**Crystals that contain tellurium: calculated density of states near the Fermi level, volume per atom and Fermi velocity**

The following table gives calculated values for the density of states near the Fermi level, volume per atom and Fermi velocity of 10 crystals that contain tellurium. The calculations were carried out in VASP with PBEsol. Only the mean atomic mass is not a calculated quantity here, as it follows from the formula.

```
crystal,structure,DOS within 0.2 eV of the Fermi level (states/eV per atom),volume per atom (Å³),mean Fermi velocity (×10⁵ m/s),mean atomic mass (u)
MgSnTeC,R3m,0.170,24.1,2.88,70.7
PdPtTe2,Pmmm,0.174,26.3,5.54,139.2
MgTe2,R-3m,0.180,32.3,3.38,93.2
Zn2TeSe,R-3m,0.315,20.5,6.29,84.3
LiGaTe2,R-3m,0.374,23.9,4.70,83.0
NiTeSe,P3m1,0.485,19.3,5.54,88.4
GaAuTe2,R-3m,0.486,23.6,8.94,130.5
GaAgTe2,R-3m,0.516,23.8,7.27,108.2
GaCuTe2,R-3m,0.576,21.9,7.45,97.1
BiTe,R-3m,0.641,32.0,11.28,168.3
```

The Fermi velocity ranges from 2.88 ×10⁵ m/s for MgSnTeC to 11.28 ×10⁵ m/s for BiTe. In most cases, a crystal whose density of states near the Fermi level is higher also has a Fermi velocity that is higher. The tendency does not hold for every pair. Compare LiGaTe2 and PdPtTe2: LiGaTe2 has the higher density of states near the Fermi level (0.374 states/eV per atom against 0.174 states/eV per atom), while its Fermi velocity is lower (4.70 ×10⁵ m/s against 5.54 ×10⁵ m/s).